Here are band gap and mean nearest-neighbour distance for 8 crystals of space group Fmm2. The calculations used PBE+D3(BJ) and were carried out in CP2K 2026.2. Mean atomic masses were not calculated by the method. They are taken from the formula.

| crystal | band gap (eV) | mean atomic mass (u) | mean nearest-neighbour distance (Å) |
|---|---|---|---|
| Sr4BiSb | 0.0 | 114 | 3.379 |
| Ga3InSb2P2 | 0.0 | 79 | 2.493 |
| GaIn3Sb2P2 | 0.0 | 90 | 2.548 |
| Ag2AuSn3 | 0.0 | 128 | 2.869 |
| Al2GaInSb2As2 | 0.3 | 79 | 2.558 |
| ZnAl2P2I2 | 0.8 | 62 | 2.420 |
| MgZn3Se2S2 | 1.8 | 55 | 2.391 |
| Li3PSe2S2 | 2.2 | 34 | 2.238 |

The mean nearest-neighbour distance ranges from 2.238 Å for Li3PSe2S2 to 3.379 Å for Sr4BiSb. Where the mean atomic mass is higher, the mean nearest-neighbour distance is usually larger too. Compare GaIn3Sb2P2 with Al2GaInSb2As2. The mean atomic mass of GaIn3Sb2P2, 90 u, is higher than the 79 u of Al2GaInSb2As2. The mean nearest-neighbour distance of GaIn3Sb2P2, 2.548 Å, is smaller than the 2.558 Å of Al2GaInSb2As2. This goes against the tendency.